For 14 crystals of space group C2/m, I computed the net spin moments per atom with CP2K at the PBE level, and the results are collected in the following table. The mean atomic mass in the table is not a result of the calculations but follows from the chemical formula.

| crystal | net moment per atom (μB) | mean atomic mass (u) |
|---|---|---|
| NaVO2 | 0.50 | 26.48 |
| KCr2FeO8 | 0.42 | 27.24 |
| Ca2Mn3O8 | 0.69 | 28.69 |
| Ti3NbO8 | 0.03 | 30.37 |
| CrPdO2 | 0.00 | 47.60 |
| FeNi | 1.67 | 57.27 |
| NaCrSe2 | 0.00 | 58.23 |
| VIr3O8 | 0.00 | 62.97 |
| La3Re2O10 | 0.04 | 63.28 |
| LuFeAg2O4 | 0.62 | 63.82 |
| Mn2TeS | 0.00 | 67.38 |
| TaVSe5 | 0.11 | 89.54 |
| MnSbSe2I | 1.00 | 92.31 |
| Ni3Pt | 0.62 | 92.79 |

Of the crystals in the table, 3 contain iron. Their mean net spin moment per atom is 0.90 μB, compared with 0.27 μB for the remaining ones. I find no clear connection between the net spin moment per atom and the mean atomic mass of these crystals.